For 10 crystals that contain gadolinium, the table gives net spin moments per atom as calculated with PBE+U in VASP. The formula alone fixes the mean atomic mass, so it is not a result of the calculations.

| crystal | structure | net moment per atom (μB) | mean atomic mass (u) |
|---|---|---|---|
| Gd3MnSi2B5 | Cmcm | 1.9 | 58 |
| GdGa8Fe4 | I4/mmm | 0.1 | 72 |
| Gd4Se3NCl3 | P6_3mc | 0.0 | 90 |
| GdWBC | Pnma | 0.0 | 91 |
| Gd3Ga4Cu4 | Cm | 0.0 | 91 |
| Gd4Rh9Si5 | R-3m | 1.6 | 94 |
| GdMgSn | Pnma | 2.6 | 100 |
| Gd2TlSi3 | Fddd | 0.0 | 101 |
| CsGdCdSe3 | Cmcm | 0.0 | 107 |
| Gd2Rh12Sb7 | P-3 | 0.7 | 114 |

In this table, net spin moment per atom and mean atomic mass show no clear relation.